Calculated Young's modulus, volume per atom, band gap and longitudinal speed of sound for crystals that contain chlorine

Here are 12 crystals that contain chlorine with their Young's modulus, volume per atom, band gap and longitudinal speed of sound. These values come from r2SCAN calculations run in the unnamed plane-wave code.

| crystal | Young's modulus (GPa) | volume per atom (Å³) | band gap (eV) | longitudinal speed of sound (km/s) |
|---|---|---|---|---|
| K2WCl6 (Fm-3m) | 21.6 | 26.1 | 0.0 | 2.93 |
| Rb2WCl6 (Fm-3m) | 20.1 | 27.6 | 0.0 | 2.61 |
| Cs2WCl6 (Fm-3m) | 16.1 | 30.5 | 0.0 | 2.28 |
| Na4MgTe2Cl2 (I4/mmm) | 39.5 | 25.7 | 1.3 | 3.94 |
| K2InAgCl6 (Fm-3m) | 27.8 | 27.8 | 1.5 | 3.85 |
| CsPbCl3 (cubic perovskite) | 27.6 | 36.6 | 2.5 | 3.10 |
| K2AlAgCl6 (Fm-3m) | 32.9 | 25.2 | 2.9 | 4.23 |
| Th2BrN2Cl (P2_1/m) | 99.9 | 20.6 | 2.9 | 3.82 |
| Th2BrN2Cl (P4mm) | 97.6 | 20.6 | 2.9 | 3.78 |
| Rb2SnCl6 (Fm-3m) | 19.8 | 29.3 | 3.0 | 2.79 |
| CsRbSnCl6 (F-43m) | 17.9 | 30.7 | 3.1 | 2.59 |
| K4IBr2Cl (I4/mmm) | 24.0 | 32.7 | 4.6 | 3.16 |

Young's modulus and longitudinal speed of sound broadly move in the same direction in this set: a higher Young's modulus tends to come with a higher longitudinal speed of sound. For Th2BrN2Cl (P2_1/m) and K2AlAgCl6, the Young's modulus is 99.9 GPa and 32.9 GPa, and the longitudinal speed of sound is 3.82 km/s and 4.23 km/s. Here the crystal with the higher Young's modulus has the lower longitudinal speed of sound, against the tendency.